For 11 point defects in crystals that contain tellurium, the distance to the site's neighbours and change in volume per atom listed here were obtained from calculations with rev-vdW-DF2, carried out in VASP.

| crystal | crystal structure | defect | mean distance to neighbours (Å) | change in volume (%) |
|---|---|---|---|---|
| CrSiTe3 | R-3 | B-doped, cell of 30 atoms | 2.2029 | -3.998 |
| Ge2Sb2Te5 | P-3m1 | 12.5% Ti | 2.8562 | -1.352 |
| MoTe2 | R3m | 8.33% Fe | 2.6169 | -0.329 |
| Mo4Te7S | P3m1 | 4.76% Cl | 2.4888 | -1.124 |
| Ga2TeSe | P6_3mc | 25% Sb, +0.8% biaxial strain in the (0001) plane | 2.7252 | -0.558 |
| Sn2Sb2Te5 | R3m | 12.5% Mg | 2.9942 | -1.368 |
| BiSbTe2Se | Cm | Sn-doped, cell of 30 atoms | 3.0365 | -0.997 |
| WMoTe4 | P-6m2 | 6.25% Br | 2.6357 | -0.820 |
| MoTeS | P6_3mc | P-doped, cell of 24 atoms | 2.4265 | -0.774 |
| Ge2Sn2Te3Se | Pm | In-doped, cell of 32 atoms | 3.2841 | -0.717 |
| Te | P3_221 | 11.1% Bi, +1.6% biaxial strain in the (0001) plane | 3.0585 | -1.640 |

The values of the change in volume per atom and those of the distance to the site's neighbours vary independently of one another, as far as this table shows. A mean distance to the site's neighbours of 3.0153 Å is found for the 3 crystals that contain selenium, and one of 2.6600 Å for all other crystals in the table.